The minimum direct gap, electron affinity and ionisation energy of 12 films with (001) faces have been calculated with r2SCAN, using GPAW 26.7.0. The results are collected in the following table. Relaxation of the crystal structures was carried out earlier with PBEsol.

```
crystal,crystal structure,film,minimum direct gap (eV),electron affinity (eV),ionisation energy (eV)
NaBH4(001),P4_2/nmc,11.6 Å,6.5,0.55,7.10
CsI(001),rock salt,3.8 Å,4.6,0.95,5.58
NaH(001),rock salt,21.6 Å,4.3,0.60,4.41
Rb2CaH4(001),I4/mmm,21.9 Å,3.6,0.60,4.24
BiVO4(001),I4_1/a,5.8 Å,3.0,4.62,7.57
CsKH2(001),–,"11 Å, Cs at the surface",2.8,0.34,2.06
Ge(001),P4_32_12,"5.3 Å, H-capped",2.4,3.26,5.42
Cu2S(001),–,"8 Å, Cu at the surface",1.6,3.52,4.66
Sr2Cd3O5(001),–,"12 Å, Sr at the surface",1.4,1.93,2.96
Zn2Cd3O5(001),–,"12 Å, Zn at the surface",1.3,5.71,6.04
Cu4Au2S3(001),–,"8 Å, Au at the surface",1.1,3.57,4.71
OsSe2(001),–,"9 Å, Se at the surface",0.4,4.53,4.91
```

The minimum direct gap ranges from 0.4 eV for OsSe2(001) to 6.5 eV for NaBH4(001). Crystals with a larger minimum direct gap tend to have a smaller electron affinity. Against the trend, a larger minimum direct gap is found for CsI(001) than for CsKH2(001) (4.6 eV and 2.8 eV), whereas the electron affinity of CsI(001) is larger: 0.95 eV, compared with 0.34 eV. For the 4 entries that contain hydrogen, the mean minimum direct gap comes to 4.3 eV. The other entries give a mean of 2.0 eV.